We calculated Young's modulus and elastic constant C33 for 14 crystals of space group P4/mmm that contain cobalt with PET-OMat-S in UPET 0.3.1, and the results are collected in the table below.

```
crystal     Young's modulus (GPa)  C33 (GPa)
MnFeCo2                     227.5        238
Sr2MnCoO6                   176.3        177
Ti4CoNiRh2                   75.2        210
TiTa2Co9                    283.6        300
CoCuW2                      216.0        260
Fe2Co4GePb                  135.6        199
Ti2AlCo                     108.0        154
ZnFeCo2                     196.7        200
Al4Co2NiPt                  180.9        197
Co2Ni9Pt                    238.4        272
CoPdSi2                      68.3        208
GaFe2Co                     161.6        228
CoNi                        243.2        277
CoMo3                       197.1        293
```

Sorting by elastic constant C33 mostly sorts by Young's modulus as well: crystals with a higher elastic constant C33 generally show a higher Young's modulus. The trend breaks for Ti4CoNiRh2 and Sr2MnCoO6. With 210 GPa against 177 GPa, the elastic constant C33 of Ti4CoNiRh2 is higher, while its Young's modulus of 75.2 GPa is lower than the 176.3 GPa of Sr2MnCoO6. Of all the crystals listed, TiTa2Co9 has the highest elastic constant C33 (300 GPa) and Ti2AlCo the lowest (154 GPa).